For 11 crystals of space group R3 that contain sulfur, the elastic constant C12, volume per atom and maximum zone-centre phonon frequency without LO shift were computed with MACE-MPA-0 in MACE, and the results appear in the table.

| crystal | C12 (GPa) | volume per atom (Å³) | max. phonon at Γ, no LO shift (cm⁻¹) |
|---|---|---|---|
| TiAg2WS6 | 70 | 19.7 | 414.0 |
| LiCuBi2S6 | 48 | 21.7 | 327.7 |
| HfAg2WS6 | 87 | 20.1 | 409.0 |
| ScAl2InS6 | 69 | 19.6 | 331.9 |
| NbAlCd2S6 | 61 | 21.2 | 344.1 |
| MgZn5S6 | 53 | 20.7 | 329.7 |
| Ag2WSnS6 | 41 | 21.3 | 376.4 |
| Al3GaS6 | 75 | 17.9 | 360.9 |
| ZrAg2WS6 | 52 | 20.7 | 413.2 |
| Mg6TeSeS4 | 43 | 25.5 | 325.7 |
| Sc2GaInS6 | 70 | 20.9 | 318.6 |

Crystals with a larger volume per atom mostly had a lower elastic constant C12. A counterexample came from HfAg2WS6 and ScAl2InS6: with 20.1 Å³ the volume per atom of HfAg2WS6 was larger than the 19.6 Å³ of ScAl2InS6, but its elastic constant C12 of 87 GPa was higher than 69 GPa. The expected order also failed to hold for NbAlCd2S6 and ZrAg2WS6. It was NbAlCd2S6 that had the larger volume per atom, 21.2 Å³ against 20.7 Å³, but the elastic constant C12 of NbAlCd2S6 was higher, 61 GPa against 52 GPa for ZrAg2WS6. Among these crystals, HfAg2WS6 had the highest elastic constant C12, at 87 GPa, and Ag2WSnS6 the lowest, at 41 GPa. Down the group, the elastic constant C12 followed no single direction, as the series TiAg2WS6 70 GPa, ZrAg2WS6 52 GPa, HfAg2WS6 87 GPa shows. Similar volumes per atom did not mean similar elastic constants C12: NbAlCd2S6 and Ag2WSnS6 had 21.2 Å³ and 21.3 Å³, but 61 GPa and 41 GPa.